Each of the 7 films that contain tantalum in the table was calculated with LDA in SIESTA, and the table gives the resulting band gap, ionisation energy and electron affinity. All crystals were first relaxed with PBE, and the calculations were then performed on the relaxed structures.

| crystal | crystal structure | film | band gap (eV) | ionisation energy (eV) | electron affinity (eV) |
|---|---|---|---|---|---|
| Ta2O5(010) | Pmmn | 19.7 Å | 0.92 | 5.81 | 4.88 |
| Li2TaNbO6(010) | Amm2 | 6.6 Å | 3.74 | 7.99 | 4.25 |
| K2TaAgS4(010) | Fddd | 10.1 Å | 1.62 | 5.15 | 3.52 |
| TaAlO4(110) | C2/m | 7.2 Å | 3.83 | 7.50 | 3.67 |
| TaNbO5(010) | P2_1/m | 7.7 Å | 2.25 | 6.62 | 4.38 |
| LiTaO3(11-20) | R3c | 10.4 Å | 3.27 | 6.86 | 3.59 |
| YTaO4(010) | P2/c | 11.1 Å | 4.03 | 7.74 | 3.71 |

On the whole, ionisation energy and band gap rise together in this table: where the ionisation energy is higher, the band gap is mostly larger too. The comparison of Ta2O5(010) with K2TaAgS4(010) runs against the tendency: the ionisation energy of Ta2O5(010) is higher (5.81 eV against 5.15 eV), whereas its band gap is smaller (0.92 eV against 1.62 eV). The ionisation energy ranges from 5.15 eV for K2TaAgS4(010) to 7.99 eV for Li2TaNbO6(010).